Data on mean nearest-neighbour distance and maximum atomic spin moment for crystals that contain germanium

Listed below are 11 crystals that contain germanium with their mean nearest-neighbour distance and maximum atomic spin moment, as obtained from PBEsol calculations in the unnamed plane-wave code.

| crystal | mean nearest-neighbour distance (Å) | max. spin moment of an atom (μB) |
|---|---|---|
| Hf3Co3SiGe2 (P-6) | 2.49 | 0.1 |
| Co2Pd2SiGe (P-6m2) | 2.43 | 0.6 |
| VCo2Ge2 (I4/mmm) | 2.37 | 0.7 |
| Mn4Si3Ge (R3) | 2.28 | 1.1 |
| Ti2Co2SiGe (P-6m2) | 2.46 | 1.1 |
| Mn4SiGe3 (R3) | 2.33 | 1.1 |
| HfFe6Ge6 (P6/mmm) | 2.47 | 1.3 |
| CeMn2Ge2 (I4/mmm) | 2.53 | 1.9 |
| LaMnGe (P4/nmm) | 2.66 | 2.0 |
| YNb3Mn3Ge6 (P6mm) | 2.56 | 2.0 |
| Cr2GeO4F2 (Pnma) | 1.84 | 2.3 |

- A relation between mean nearest-neighbour distance and maximum atomic spin moment cannot be made out from these values.
- Although Hf3Co3SiGe2 and HfFe6Ge6 are close in mean nearest-neighbour distance, at 2.49 Å and 2.47 Å, they differ clearly in maximum atomic spin moment, at 0.1 μB and 1.3 μB.
- The maximum atomic spin moment is largest for Cr2GeO4F2 (2.3 μB) and smallest for Hf3Co3SiGe2 (0.1 μB).

Not all of the crystals listed are necessarily obtainable, and calculations of this kind cannot decide this. Some exist only on paper.